In the table that follows, 12 crystals that contain tellurium are listed together with their band gaps. These values were not measured but calculated, with G0W0@PBE in VASP 6.6.1. Before these calculations, the structures had been relaxed with a different method, r2SCAN. No calculation was needed for the mean atomic mass, which was obtained from the formula of each crystal. Calculations of this kind did not show whether all of these crystals could be made, and some of them existed only on paper.

| crystal | structure | band gap (eV) | mean atomic mass (u) |
|---|---|---|---|
| Li2ZrTeO6 | R3 | 5.280 | 32.87 |
| Sr2MgTeO6 | Fm-3m | 5.018 | 42.31 |
| Pb4TeSO10 | Cm | 3.643 | 71.78 |
| ZrSnTeS3 | P1 | 1.782 | 72.29 |
| CaTe | rock salt | 2.970 | 83.84 |
| Rb2TeBr6 | Fm-3m | 3.208 | 86.44 |
| AlInHgTe2S2 | C2 | 1.542 | 94.53 |
| LaTeCl | P4/nmm | 1.319 | 100.65 |
| SrTe | rock salt | 2.877 | 107.61 |
| GaInHgTe4 | I-4 | 0.984 | 127.93 |
| BaTe | rock salt | 2.711 | 132.47 |
| HgPbTe2 | P3m1 | 0.635 | 165.75 |

- The values of the band gap spanned the range between HgPbTe2, with 0.635 eV, and Li2ZrTeO6, with 5.280 eV.
- In most cases, a crystal with a higher mean atomic mass than another had a smaller band gap.
- One exception was BaTe: its mean atomic mass was higher than that of LaTeCl (132.47 u against 100.65 u), yet its band gap, 2.711 eV, was larger than the 1.319 eV of LaTeCl.
- A similar mean atomic mass did not mean a similar band gap. The crystals Pb4TeSO10 and ZrSnTeS3 had a mean atomic mass of 71.78 u and 72.29 u, but a band gap of 3.643 eV and 1.782 eV.
- The series CaTe 2.970 eV, SrTe 2.877 eV, BaTe 2.711 eV showed a steady fall of the band gap as one element was replaced by the next one down its group.
- Averaged over the 3 crystals that contain oxygen, the band gap came to 4.647 eV, against 2.003 eV for the remaining crystals.